### Calculated elastic constant C12, elastic constant C13 and minimum optical phonon frequency for crystals of space group R3m

What follows is a table of 12 crystals of space group R3m, each given with its elastic constant C12, elastic constant C13 and minimum optical phonon frequency. None of these figures was measured: they come from calculations with Stillinger-Weber, carried out in LAMMPS.

```
crystal     C12 (GPa)  C13 (GPa)  min. optical phonon at Γ (cm⁻¹)
CdZnS2           51.8       48.9                            98.43
Zn2TeS           85.7       58.4                            84.85
Cd2SeS           33.7       30.1                            84.74
ZnHgS2           66.2       63.9                            74.73
Hg2TeS           39.5       39.0                            45.12
Zn4CdSe4S        46.4       43.6                            43.68
Zn5Te3S2         78.6       54.6                            40.30
Zn5Te4Se         46.4       41.6                            36.16
Cd7Se2S5         33.8       30.1                            35.68
ZnCd4Te4Se       33.4       29.3                            30.35
Cd5Hg2TeS6       40.3       36.6                            29.23
ZnCd4Te5         32.6       28.6                            28.42
```

Among these crystals, Zn2TeS has the highest elastic constant C12, at 85.7 GPa, and ZnCd4Te5 the lowest, at 32.6 GPa. Crystals with a higher elastic constant C13 tend, on the whole, to have a higher elastic constant C12 as well. One departure from the rule concerns ZnHgS2 and Zn2TeS. Although ZnHgS2 has the higher elastic constant C13 (63.9 GPa, compared with 58.4 GPa), its elastic constant C12 of 66.2 GPa is lower than the 85.7 GPa of Zn2TeS. For the 7 members of the table that contain cadmium, the mean elastic constant C12 comes to 38.9 GPa. The other crystals reach a mean of 63.3 GPa.